We ran PET-MAD-S 1.6 in UPET 0.3.1 on 8 films that contain magnesium. What came out is the mean nearest-neighbour distance and surface energy you see in the table.

| crystal | crystal structure | film | mean nearest-neighbour distance (Å) | surface energy (J/m²) |
|---|---|---|---|---|
| MgTe(11-20) | NiAs type | 6.3 Å | 2.79 | 0.5 |
| CaLiMg2(110) | P4/mmm | 5.1 Å | 3.15 | 0.5 |
| Mg5Se2S3(010) | Cm | 6.1 Å | 2.42 | 0.6 |
| MgF2(101) | rutile | 10.3 Å | 1.95 | 0.9 |
| MgGeN2(11-20) | P3m1 | 8.0 Å | 1.85 | 1.3 |
| MgSiN2(110) | I-42d | 4.9 Å | 1.76 | 2.2 |
| MgTiB4(11-20) | P6/mmm | 7.5 Å | 1.92 | 3.2 |
| Mg2TaN3(010) | C2/m | 13.9 Å | 2.07 | 3.3 |

For the mean nearest-neighbour distance, the two ends are CaLiMg2(110) at 3.15 Å and MgSiN2(110) at 1.76 Å. Put the surface energy next to the mean nearest-neighbour distance. Mostly, when one goes up, the other goes down. The trend isn't perfect. Compare Mg2TaN3(010) with MgGeN2(11-20). Surface energy: 3.3 J/m² and 1.3 J/m². Mean nearest-neighbour distance: 2.07 Å and 1.85 Å. So Mg2TaN3(010) has the higher surface energy, but its mean nearest-neighbour distance is larger.